### Volume per atom and Fermi velocity for a set of crystals of space group I4/mmm

The table below lists the volume per atom and Fermi velocity of 13 crystals of space group I4/mmm, calculated with optB88-vdW in VASP 6.6.1.

| crystal | volume per atom (Å³) | mean Fermi velocity (×10⁵ m/s) |
|---|---|---|
| Au | 18.185 | 13.707 |
| AlAu2 | 16.893 | 11.714 |
| Cu | 12.017 | 10.986 |
| Cu2Pd | 13.084 | 8.739 |
| Cu2Pt | 13.227 | 7.869 |
| NbGe2 | 16.630 | 6.625 |
| Hf2Ag | 20.475 | 4.642 |
| NiCu2 | 11.481 | 4.460 |
| Zr2Ag | 21.259 | 4.053 |
| Co | 10.933 | 3.432 |
| AuPt2 | 16.466 | 3.371 |
| Ni | 10.921 | 3.178 |
| Ti2Ag | 17.095 | 3.050 |

In this set, knowing the Fermi velocity of a crystal says little about its volume per atom. For Co and AuPt2, Fermi velocity is almost identical at 3.432 ×10⁵ m/s and 3.371 ×10⁵ m/s, whereas volume per atom differs clearly, at 10.933 Å³ and 16.466 Å³. Each step in Ti2Ag 17.095 Å³, Zr2Ag 21.259 Å³, Hf2Ag 20.475 Å³ swaps one element for a heavier member of the same group, and volume per atom follows no single direction.